**Debye temperature, refractive index, Poisson's ratio and bulk modulus for a set of crystals of space group Pm-3m**

The table lists Debye temperature, refractive index, Poisson's ratio and bulk modulus for 8 crystals of space group Pm-3m. All values were calculated with PBEsol in VASP.

| crystal | elastic Debye temperature (K) | long-wavelength refractive index | Poisson's ratio | bulk modulus (GPa) |
|---|---|---|---|---|
| Cs4HF3 | 167 | 1.64 | 0.292 | 21.28 |
| Na3LiI4 | 169 | 1.91 | 0.267 | 18.14 |
| Rb4BrF3 | 189 | 1.49 | 0.278 | 20.38 |
| Na3AgBr4 | 199 | 1.95 | 0.310 | 29.10 |
| Rb4ClF3 | 207 | 1.48 | 0.280 | 22.88 |
| Sn3PbF8 | 256 | 1.94 | 0.369 | 79.11 |
| Cd3PbF8 | 274 | 1.77 | 0.378 | 100.06 |
| Na3LiCl4 | 332 | 1.63 | 0.248 | 27.44 |

Bulk modulus ranges from 18.14 GPa for Na3LiI4 up to 100.06 GPa for Cd3PbF8. As a rule, the entries with a higher Poisson's ratio are also those with a higher bulk modulus. Cs4HF3 and Na3LiCl4 go against this: Cs4HF3 has the higher Poisson's ratio of the two (0.292 against 0.248), yet its bulk modulus is lower, 21.28 GPa against 27.44 GPa.